## Mean nearest-neighbour distance, formation energy and density in crystals that contain antimony

I ran PET-MAD-S 1.6+D3(BJ) calculations in UPET on 9 crystals that contain antimony to get their mean nearest-neighbour distance, formation energy and density. The table gives the results. The mean atomic mass is determined by the formula and is not a computed result.

\begin{tabular}{lrrrr}
\hline
crystal & mean nearest-neighbour distance (Å) & formation energy (eV/atom) & mean atomic mass (u) & density (g/cm³) \\
\hline
Al4SbAs3 (R3m) & 2.472 & -0.475 & 57 & 3.9 \\
Mg3SbP (P3m1) & 2.685 & -0.609 & 45 & 3.4 \\
SbI3 (R-3) & 3.002 & -0.652 & 126 & 5.1 \\
Cs2AgSbI6 (Fm-3m) & 3.203 & -1.180 & 126 & 5.0 \\
Al3GaSb4 (R3m) & 2.656 & -0.220 & 80 & 4.6 \\
B6Sb (R-3m) & 1.802 & -0.027 & 27 & 4.4 \\
Ba2ZnSb2 (Ibam) & 2.996 & -1.098 & 117 & 5.5 \\
Al4SbAs2P (Aem2) & 2.446 & -0.496 & 51 & 3.6 \\
AlGaIn2Sb4 (I-42m) & 2.702 & -0.196 & 102 & 5.4 \\
\hline
\end{tabular}

The formation energy ranges from -1.180 eV/atom for Cs2AgSbI6 to -0.027 eV/atom for B6Sb. Where the mean nearest-neighbour distance is larger, the formation energy tends to be lower, with some exceptions. An exception I find is AlGaIn2Sb4, whose mean nearest-neighbour distance (2.702 Å) is larger than that of Al4SbAs2P (2.446 Å) while its formation energy (-0.196 eV/atom) is higher than that of Al4SbAs2P (-0.496 eV/atom). For the 4 entries that contain aluminium, the mean formation energy comes to -0.347 eV/atom, compared with -0.713 eV/atom for all others.